We ran PBE calculations in CP2K for 10 films that contain lithium, and the table gives their minimum direct gap, electron affinity and ionisation energy. The geometries were taken from an earlier relaxation with PBEsol.

<table>
<tr><th>crystal</th><th>crystal structure</th><th>film</th><th>minimum direct gap (eV)</th><th>electron affinity (eV)</th><th>ionisation energy (eV)</th></tr>
<tr><td>LiCo2AgO4(010)</td><td>C2/m</td><td>5.7 Å</td><td>0.3</td><td>4.2</td><td>4.4</td></tr>
<tr><td>Li3P(10-10)</td><td>P6_3/mmc</td><td>10.9 Å</td><td>0.4</td><td>3.6</td><td>3.9</td></tr>
<tr><td>LiMgN(001)</td><td>Pnma</td><td>12.5 Å</td><td>0.7</td><td>2.3</td><td>2.8</td></tr>
<tr><td>Li3Bi(0001)</td><td>P6_3/mmc</td><td>12.7 Å</td><td>1.0</td><td>2.3</td><td>3.0</td></tr>
<tr><td>Li2ZrN2(10-11)</td><td>P-3m1</td><td>5.0 Å</td><td>1.9</td><td>1.1</td><td>2.8</td></tr>
<tr><td>LiInO2(100)</td><td>I4_1/amd</td><td>6.5 Å</td><td>2.1</td><td>3.6</td><td>5.5</td></tr>
<tr><td>LiGeBO4(100)</td><td>I-4</td><td>4.5 Å</td><td>2.3</td><td>5.1</td><td>7.3</td></tr>
<tr><td>Li2HCl(11-20)</td><td>R-3m</td><td>11.6 Å</td><td>3.8</td><td>1.8</td><td>5.6</td></tr>
<tr><td>LiAlO2(001)</td><td>P4_12_12</td><td>9.4 Å</td><td>3.8</td><td>2.6</td><td>6.4</td></tr>
<tr><td>Li4BrCl3(010)</td><td>C2/m</td><td>9.1 Å</td><td>4.7</td><td>1.8</td><td>6.5</td></tr>
</table>

Crystals with a larger minimum direct gap mostly have a higher ionisation energy as well. The tendency does not hold for Li2ZrN2(10-11) and LiCo2AgO4(010). The minimum direct gap of Li2ZrN2(10-11) is larger, at 1.9 eV against 0.3 eV, but its ionisation energy is lower: 2.8 eV against 4.4 eV. Li4BrCl3(010) tops the table in minimum direct gap with 4.7 eV, while LiCo2AgO4(010) comes last with 0.3 eV.